Crystals of two elements and their Fermi velocity and density of states near the Fermi level

Using VASP 6.6.1 at the rSCAN level, we obtain the Fermi velocity and density of states near the Fermi level for 15 crystals of two elements. The table below summarizes them. Unlike the other columns, the mean atomic mass requires no calculation, since the formula determines it.

| crystal | structure | mean Fermi velocity (×10⁵ m/s) | mean atomic mass (u) | DOS within 0.2 eV of the Fermi level (states/eV per atom) |
|---|---|---|---|---|
| ZnCu | CsCl type | 14.08 | 64.5 | 0.24 |
| NiCu3 | Cmmm | 4.95 | 62.3 | 0.50 |
| TiAl3 | I4/mmm | 4.92 | 32.2 | 0.41 |
| YIn | CsCl type | 4.80 | 101.9 | 0.48 |
| Ru2N | R-3m | 4.37 | 72.0 | 1.05 |
| Ag3Pt | P2/m | 8.84 | 129.7 | 0.31 |
| YPt3 | Cu3Au type | 4.31 | 168.5 | 0.64 |
| TaNb | CsCl type | 5.50 | 136.9 | 1.43 |
| LaZn | CsCl type | 4.06 | 102.1 | 1.01 |
| LaO | rock salt | 7.12 | 77.5 | 0.50 |
| GaBi | rock salt | 12.81 | 139.4 | 0.56 |
| GeC | rock salt | 7.07 | 42.3 | 0.39 |
| LaN2 | fluorite | 3.11 | 55.6 | 1.39 |
| Mg3Sn | Cu3Au type | 9.82 | 47.9 | 0.37 |
| PtRu3 | Cu3Au type | 6.24 | 124.6 | 0.98 |

Crystals with a higher density of states near the Fermi level mostly have a lower Fermi velocity. One exception concerns TaNb and YPt3: TaNb has the higher density of states near the Fermi level, 1.43 states/eV per atom compared with 0.64 states/eV per atom, but its Fermi velocity, 5.50 ×10⁵ m/s, is higher than the 4.31 ×10⁵ m/s of YPt3. TaNb shows the highest density of states near the Fermi level in the table (1.43 states/eV per atom), while ZnCu shows the lowest (0.24 states/eV per atom). For the 3 crystals that contain lanthanum, the density of states near the Fermi level averages 0.97 states/eV per atom. The remaining crystals average 0.61 states/eV per atom.